This table records the calculated outward shift of the neighbours and maximum gap near the Fermi level for 14 magnesium vacancies. All calculations were done with PBEsol in VASP.

```
crystal     crystal structure                                                                  defect  mean outward shift of neighbours (Å)  max. gap near the Fermi level (eV)
MgHgTeSe                  R3m                                            Mg vacancy, cell of 27 atoms                                 -0.08                                0.51
RbMg4ScAs4               P2/m                              Mg vacancy (7-fold site), cell of 29 atoms                                 -0.14                                0.41
MgHgTe2                   R3m                                            Mg vacancy, cell of 27 atoms                                 -0.29                                0.33
KMgF3        cubic perovskite                                            Mg vacancy, cell of 39 atoms                                  0.08                                7.19
Mg2Si            antifluorite                                            Mg vacancy, cell of 23 atoms                                  0.04                                0.23
MgMoH2O5                  P-1                                            Mg vacancy, cell of 35 atoms                                  0.00                                3.06
Mg5ZnO6                  C2/m                              Mg vacancy (site 3 of 3), cell of 23 atoms                                  0.11                                3.74
Mg6TeSe3S2               P3m1                    Mg vacancy (next to 3 Se and 1 Te), cell of 47 atoms                                 -0.20                                1.60
MgO                  wurtzite                                            Mg vacancy, cell of 35 atoms                                  0.23                                3.30
LaMg2Te3F               P-6m2  Mg vacancy, +1.6% biaxial strain in the (0001) plane, cell of 27 atoms                                 -0.02                                1.34
MgSc2O4                spinel                                            Mg vacancy, cell of 27 atoms                                  0.18                                3.52
MgCdCl4                     –                                     Mg vacancy, sheet, cell of 23 atoms                                  0.15                                4.33
MgGa2O4                  Imma                                            Mg vacancy, cell of 27 atoms                                  0.10                                2.10
Mg3ZnS4                  Cmmm                              Mg vacancy (site 2 of 2), cell of 31 atoms                                  0.05                                1.10
```

The Mg vacancy in KMgF3 gave the largest maximum gap near the Fermi level of all the crystals listed (7.19 eV), and the Mg vacancy in Mg2Si gave the smallest maximum gap near the Fermi level (0.23 eV). The outward shift of the neighbours and the maximum gap near the Fermi level mostly rose together: crystals with a larger outward shift of the neighbours generally showed a larger maximum gap near the Fermi level. Against this tendency, the Mg vacancy in Mg2Si had a larger outward shift of the neighbours than the Mg vacancy in Mg6TeSe3S2 (0.04 Å against -0.20 Å) but a maximum gap near the Fermi level that was smaller (0.23 eV against 1.60 eV). A further deviation appeared when the Mg vacancy in MgO was compared with the Mg vacancy in KMgF3. The maximum gap near the Fermi level of the Mg vacancy in MgO came out smaller (3.30 eV against 7.19 eV), although the Mg vacancy in MgO had the larger outward shift of the neighbours (0.23 Å against 0.08 Å). Averaged over the 4 crystals that contain tellurium, the maximum gap near the Fermi level was 0.95 eV. For the other crystals, the mean was 2.90 eV.